# Computed volume per atom, band gap and density: crystals that contain titanium

For 7 crystals that contain titanium, volume per atom, band gap and density were calculated with HISS in the unnamed code and are tabulated below. Mean atomic masses come directly from the formulas, not from the calculations.

```
crystal             volume per atom (Å³)  mean atomic mass (u)  band gap (eV)  density (g/cm³)
Ti4C3N (Pm-3m)                      9.69                    30           0.00            5.174
TiSiC2 (P-4m2)                     11.52                    25           2.25            3.601
Ti2N (rutile)                      11.95                    37           0.00            5.084
BaTiO3 (P4mm)                      12.71                    47           4.11            6.093
BaTiO3 (R3m)                       12.75                    47           4.77            6.076
Ba2HfTiO6 (P4/mmm)                 13.47                    60           4.10            7.359
TiW3 (Fm-3m)                       15.63                   150           0.00           15.916
```

The largest volume per atom belongs to TiW3 (15.63 Å³), the smallest to Ti4C3N (9.69 Å³). Crystals whose volume per atom is larger tend to have a higher mean atomic mass as well. An exception: TiSiC2 has the larger volume per atom (11.52 Å³ against 9.69 Å³ for Ti4C3N) but a lower mean atomic mass (25 u against 30 u).